Crystals that contain titanium and their densities of states near the Fermi level

Here we collect the densities of states near the Fermi level of 9 crystals that contain titanium. The values come from calculations with LAK, run in VASP. All structures were first relaxed with PBE. The calculations here used those structures. The mean atomic mass is not a calculated result. It follows from the formula.

```
crystal     structure  DOS within 0.2 eV of the Fermi level (states/eV per atom)  mean atomic mass (u)
TiWO5            Amm2                                                        0.1                    45
TiWPC           P-6m2                                                        0.4                    69
TiVO4           I-4m2                                                        0.6                    27
Ti3Ge3S2O2         C2                                                        0.6                    46
Ba2TiWO6       P4/mmm                                                        0.3                    60
TiMo4            Fmmm                                                        0.8                    86
Ti2AlN3         P-3m1                                                        0.3                    27
Hf2TiC3         P-3m1                                                        0.1                    73
TiIrO3            R3c                                                        0.7                    58
```

There is no clear trend between the mean atomic mass and the density of states near the Fermi level among these crystals. Crystals that contain tungsten number 3. On average their density of states near the Fermi level is 0.3 states/eV per atom, against 0.5 states/eV per atom for the others.